Table of substitution energy, change in volume per atom and distance to the site's neighbours for arsenic-doped crystals

This table covers 15 arsenic-doped crystals. For each crystal it gives substitution energy, change in volume per atom and distance to the site's neighbours, as calculated with MACE-MPA-0 in MACE 0.3.16.

| crystal | crystal structure | defect | substitution energy (eV) | change in volume (%) | mean distance to neighbours (Å) |
|---|---|---|---|---|---|
| HgSe | zinc blende | As-doped, cell of 32 atoms | 0.85 | −0.4 | 2.605 |
| SiGe6 | R3m | As-doped, cell of 42 atoms | −0.02 | 0.2 | 2.525 |
| Li3Zn | Fm-3m | As-doped, cell of 32 atoms | −1.90 | −2.1 | 2.667 |
| Cd3TeSeS | P3m1 | As-doped, cell of 36 atoms | 1.14 | 0.4 | 2.656 |
| Cd2SeS | P3m1 | As-doped, cell of 36 atoms | 1.38 | 0.3 | 2.598 |
| Si6GeC5 | Cm | As-doped, cell of 48 atoms | −0.87 | −0.2 | 2.292 |
| SiO2 | P1 | As-doped, cell of 24 atoms | 6.35 | 1.3 | 2.293 |
| Cd6SeS5 | P-3m1 | As-doped, cell of 36 atoms | 1.36 | 0.6 | 2.801 |
| SmMn2Si2 | I4/mmm | As-doped, cell of 25 atoms | −0.14 | 0.4 | 2.478 |
| IrGe4 | P3_121 | As-doped, cell of 30 atoms | 0.02 | 0.1 | 2.602 |
| ZrHf5N6 | P2/m | As-doped, cell of 24 atoms | 4.63 | 4.8 | 2.490 |
| MgRh6P4 | P-6m2 | As-doped, cell of 33 atoms | 0.60 | 0.9 | 2.552 |
| ZnAlNO | Pmc2_1 | As-doped, cell of 32 atoms | 6.50 | 4.6 | 2.291 |
| La2O3 | P-3m1 | As-doped, cell of 30 atoms | 4.96 | 6.9 | 2.983 |
| CdHg2Te3 | P3m1 | As-doped, cell of 24 atoms | 0.77 | −2.3 | 2.639 |

The substitution energy is highest for As-doped ZnAlNO (6.50 eV). It is lowest for As-doped Li3Zn (−1.90 eV). In most pairs of crystals, the one with the higher substitution energy also has the larger change in volume per atom. Compare As-doped HgSe with As-doped SmMn2Si2. The substitution energy of As-doped HgSe is higher: 0.85 eV against −0.14 eV. The change in volume per atom of As-doped HgSe is smaller: −0.4 % against 0.4 %. Crystals that contain oxygen number 3. Their substitution energy averages 5.94 eV. The rest average 0.65 eV. Each defect is neutral. Atoms added or removed are taken from or given to the pure elements.